The minimum optical phonon frequency, maximum zone-centre phonon frequency without LO shift, density and transverse speed of sound of 8 crystals that contain oxygen are given in the table. All of them were obtained from calculations with MACE-MPA-0+D3(BJ) in MACE.

```
crystal     structure  min. optical phonon at Γ (cm⁻¹)  max. phonon at Γ, no LO shift (cm⁻¹)  density (g/cm³)  transverse speed of sound (km/s)
MgSiP2O8         Amm2                           119.07                                1229.1              3.3                             4.709
SiGe3N4O2          P1                           141.46                                 931.0              4.1                             3.838
LuScO3            R32                           146.96                                 615.7              7.1                             3.395
HfZn2SnO6          R3                            49.10                                 720.9              7.5                             3.241
Ce3HfO8          C2/m                            48.81                                 569.3              7.9                             2.895
ScIn3Cu4O8       C2/m                            57.09                                 643.2              5.8                             2.423
Y2Se2O           Pnma                            28.64                                 470.9              5.4                             2.363
In2CuAuO4        C2/m                            64.07                                 574.6              7.9                             2.053
```

There is a tendency for a higher transverse speed of sound to go with a higher maximum zone-centre phonon frequency without LO shift. It is a tendency, not a strict rule. The tendency does not hold for LuScO3 and HfZn2SnO6. Although LuScO3 has a higher transverse speed of sound (3.395 km/s against 3.241 km/s), its maximum zone-centre phonon frequency without LO shift (615.7 cm⁻¹) is lower than that of HfZn2SnO6 (720.9 cm⁻¹). MgSiP2O8 has the highest maximum zone-centre phonon frequency without LO shift in the table, at 1229.1 cm⁻¹. The lowest maximum zone-centre phonon frequency without LO shift belongs to Y2Se2O, at 470.9 cm⁻¹.